The table lists the band gaps of 8 crystals that contain oxygen, calculated with PW91 in VASP. The crystal structures had been relaxed with PBE beforehand. The mean atomic mass comes from the formula alone, not from the calculations. Calculated with PW91, band gaps usually come out smaller than measured.

| crystal | band gap (eV) | mean atomic mass (u) |
|---|---|---|
| CaSO4 (Pmn2_1) | 5.7 | 23 |
| ZrO2 (I4_1/amd) | 3.9 | 41 |
| ZrO2 (P2_1/c) | 3.7 | 41 |
| LuYO3 (I4/mcm) | 2.7 | 62 |
| TaNO (P2_1/c) | 1.9 | 70 |
| Li2PbSb2O7 (I4/mmm) | 0.3 | 48 |
| In2AgAu5O4 (Pm) | 0.0 | 116 |
| Ba2RuO4 (I4/mmm) | 0.0 | 63 |

In most cases, a crystal whose band gap is larger has a lower mean atomic mass. An exception: LuYO3, with a larger band gap than Li2PbSb2O7 (2.7 eV against 0.3 eV), has a mean atomic mass of 62 u, which is higher than the 48 u of Li2PbSb2O7.